# Summary of band gap and volume per atom for crystals that contain rubidium

Calculations with vdW-DF, carried out in SIESTA 5.4.2, provide the band gap and volume per atom of the 9 crystals that contain rubidium listed below. The mean atomic mass is not a calculated result. It follows directly from the chemical formula.

\begin{tabular}{lrrrr}
\hline
crystal & structure & mean atomic mass (u) & band gap (eV) & volume per atom (Å³) \\
\hline
Rb2PdBr6 & Fm-3m & 84.09 & 0.260 & 33.000 \\
CsRb2KI2Br2 & I-4m2 & 94.57 & 3.879 & 47.768 \\
CsRbK2I2Br2 & I-4m2 & 88.77 & 3.920 & 46.536 \\
RbKBrNO8 & I-4m2 & 28.87 & 0.000 & 16.815 \\
CsRb3I2Br2 & I4/mmm & 100.37 & 3.888 & 48.734 \\
RbKGeF6 & P3m1 & 34.58 & 5.246 & 16.297 \\
Rb2TeBr6 & Fm-3m & 86.44 & 1.845 & 36.727 \\
Rb2SiF6 & Fm-3m & 34.78 & 7.167 & 17.000 \\
Rb2SnBr6 & Fm-3m & 85.45 & 0.799 & 35.718 \\
\hline
\end{tabular}

At 7.167 eV, the band gap of Rb2SiF6 is the largest in this set. That of RbKBrNO8, at 0.000 eV, is the smallest. From these data, no systematic connection between band gap and mean atomic mass can be identified.